**Calculated minimum direct gaps for crystals of space group Cm**

The following 7 crystals of space group Cm were calculated with PBE+D3(BJ) in SIESTA 5.4.2. The table gives their minimum direct gaps. The crystal structures were relaxed with PBEsol before these calculations. No calculation is needed for the mean atomic mass, which is fixed by the formula.

<table>
<tr><th>crystal</th><th>mean atomic mass (u)</th><th>minimum direct gap (eV)</th></tr>
<tr><td>AlGa3In2As6</td><td>76.28</td><td>0.3</td></tr>
<tr><td>Ga3SbAsP</td><td>72.80</td><td>0.5</td></tr>
<tr><td>Al5In2Sb4AsP2</td><td>70.60</td><td>0.7</td></tr>
<tr><td>AlGaIn2S6</td><td>51.87</td><td>1.7</td></tr>
<tr><td>Al3SbAsP</td><td>51.43</td><td>0.9</td></tr>
<tr><td>B3SbAsP</td><td>43.35</td><td>1.1</td></tr>
<tr><td>MgZn2CdO4</td><td>41.43</td><td>0.9</td></tr>
</table>

Across the table, AlGaIn2S6 is at the top end of the minimum direct gap range with 1.7 eV, and AlGa3In2As6 is at the bottom end with 0.3 eV. There is an inverse tendency: where the minimum direct gap is larger, the mean atomic mass is usually lower. Compare AlGaIn2S6 and MgZn2CdO4: the minimum direct gap is 1.7 eV for AlGaIn2S6 and 0.9 eV for MgZn2CdO4, so AlGaIn2S6 has the larger minimum direct gap. Its mean atomic mass is nevertheless higher, at 51.87 u against 41.43 u.